## Maximum zone-centre phonon frequency without LO shift, mean nearest-neighbour distance, minimum optical phonon frequency and band gap of crystals that contain oxygen

The table below lists the maximum zone-centre phonon frequency without LO shift, mean nearest-neighbour distance, minimum optical phonon frequency and band gap of 13 crystals that contain oxygen, calculated with PBEsol in VASP 6.6.1.

```
crystal	max. phonon at Γ, no LO shift (cm⁻¹)	mean nearest-neighbour distance (Å)	min. optical phonon at Γ (cm⁻¹)	band gap (eV)
HfGeO4 (P4/mmm)	685	2.115	-551.9	0.000
MgCrO2 (P4/mmm)	678	1.996	70.0	0.000
GeO2 (fluorite)	538	2.068	251.9	0.000
HfNbO4 (P-4m2)	657	2.048	60.2	0.000
MgScNO (P4/mmm)	541	2.179	248.6	0.755
Li3AuO (Pm-3m)	515	2.115	156.2	0.835
TiSnO3 (cubic perovskite)	499	2.112	-187.4	0.976
ScBiO3 (P3m1)	523	2.212	98.7	1.342
SrMnWO6 (P312)	795	1.966	75.2	1.611
SrBiSbO6 (P312)	627	2.083	106.5	1.734
SnSiO4 (Pmn2_1)	863	1.861	124.9	1.978
Ba2LaTaO6 (Pmm2)	781	2.132	32.5	2.944
HfGeO3 (R3m)	655	1.995	161.0	3.531
```

Comparing the band gap with the maximum zone-centre phonon frequency without LO shift, we find no clear pattern connecting the two for these crystals.

A negative phonon frequency in this table is the conventional way of writing an imaginary one, so its presence indicates that the structure, as given, is not stable.